Calculated mean nearest-neighbour distance and ionisation energy for films that contain indium

For 13 films that contain indium, the table gives the mean nearest-neighbour distance and ionisation energy as calculated with PBE using VASP.

```
crystal             crystal structure                    film  mean nearest-neighbour distance (Å)  ionisation energy (eV)
AlInCdO4(11-20)                   R3m                   6.7 Å                                 1.98                     6.0
GaInN2(010)                        Cm                   6.8 Å                                 1.97                     5.5
Al2In3As4P(11-20)                 R3m                   4.2 Å                                 2.49                     5.4
AlIn5N6(10-10)                   P31m                  10.5 Å                                 2.04                     5.3
Al2In3As2P3(11-20)                R3m                   8.3 Å                                 2.48                     5.3
GaInAs2(11-20)                    R3m                   4.2 Å                                 2.49                     5.2
AlIn4As5(11-20)                   R3m                   6.5 Å                                 2.61                     5.0
In3SbAs2(100)                    Imm2                   4.5 Å                                 2.67                     5.0
InSb(10-10)                  wurtzite                   4.1 Å                                 2.85                     4.8
GaInAsN(11-20)                   P3m1                   5.6 Å                                 2.17                     4.8
Ga2InSb2P(11-20)                 P3m1                   8.7 Å                                 2.56                     4.8
AlGaIn2Sb4(010)                    Cm                   6.8 Å                                 2.74                     4.7
Na2InCuP2(001)                      –  7 Å, Na at the surface                                 2.77                     2.3
```

The mean nearest-neighbour distance ranges from 1.97 Å for GaInN2(010) to 2.85 Å for InSb(10-10). A larger mean nearest-neighbour distance mostly goes with a lower ionisation energy. One exception is Al2In3As4P(11-20). It has a larger mean nearest-neighbour distance than GaInAsN(11-20), 2.49 Å against 2.17 Å, but a higher ionisation energy, 5.4 eV against 4.8 eV.